**Crystals that contain indium compared by elastic constant C44, elastic constant C13 and elastic constant C33**

Each row gives the calculated elastic constant C44, elastic constant C13 and elastic constant C33 of one of 12 crystals that contain indium (PBE, VASP). Whether every crystal here can be made is not shown by such calculations, and some exist only on paper.

```
crystal,C44 (GPa),C13 (GPa),C33 (GPa)
Sc2InN3 (I4/mmm),133.7,117.86,306
YSc2In2N5 (I4mm),118.9,117.31,256
Ti2InNi2P (R3m),66.8,87.87,225
ScGaIn2O6 (R3),62.2,104.71,227
Y2GaInN4 (P-42m),40.9,102.33,147
Ga2InAs3 (P6_3mc),27.1,24.75,123
Al4GaInSb6 (P3m1),23.7,23.55,93
CaIn2SbP (P6_3mc),22.9,26.02,74
InNi4Sb (P-6m2),19.7,68.70,265
InCuO2 (R-3m),18.2,93.06,303
GaIn3S6 (R3),16.1,44.83,110
InCuTe2 (P3m1),12.3,21.17,82
```

The elastic constant C33 mostly rises with the elastic constant C13: a higher elastic constant C13 tends to come with a higher elastic constant C33. The trend fails for Y2GaInN4 against InNi4Sb. With the higher elastic constant C13 (102.33 GPa against 68.70 GPa), Y2GaInN4 has the lower elastic constant C33 (147 GPa against 265 GPa). The highest elastic constant C33 belongs to Sc2InN3 (306 GPa), the lowest to CaIn2SbP (74 GPa).